Calculated volume per atom and density for 9 crystals of two elements follow. Method: PBE, program: VASP. Atomic masses were taken from the formulas. They are not calculation output.

\begin{tabular}{lrrrr}
\hline
crystal & structure & volume per atom (Å³) & density (g/cm³) & mean atomic mass (u) \\
\hline
MnNi2 & P6/mmm & 12.13 & 7.86 & 57.44 \\
Cr3W & Cu3Au type & 13.10 & 10.77 & 84.96 \\
AlRu4 & P-3m1 & 13.86 & 10.33 & 86.25 \\
Zr2H3 & Pmmm & 14.69 & 4.19 & 37.09 \\
SnO2 & F-43m & 20.33 & 4.10 & 50.24 \\
SnS & Cmcm & 25.04 & 5.00 & 75.38 \\
Na2C3 & P321 & 25.66 & 1.06 & 16.40 \\
LiSm & rock salt & 29.69 & 4.40 & 78.65 \\
SrTi & rock salt & 34.17 & 3.29 & 67.74 \\
\hline
\end{tabular}

As a rule, the mean atomic mass is higher in crystals whose density is higher. Compare MnNi2 and LiSm: density is 7.86 g/cm³ and 4.40 g/cm³, mean atomic mass is 57.44 u and 78.65 u. So MnNi2 has the higher density but the lower mean atomic mass. LiSm is less dense than MnNi2 although its atoms are heavier. The reason is space: its volume per atom is 29.69 Å³, against 12.13 Å³ for MnNi2. Density is mean atomic mass over volume per atom, so the extra room decides it. The highest density in the table belongs to Cr3W (10.77 g/cm³), the lowest to Na2C3 (1.06 g/cm³).

Volumes from PBE tend to be a little too large, which makes densities a little too low.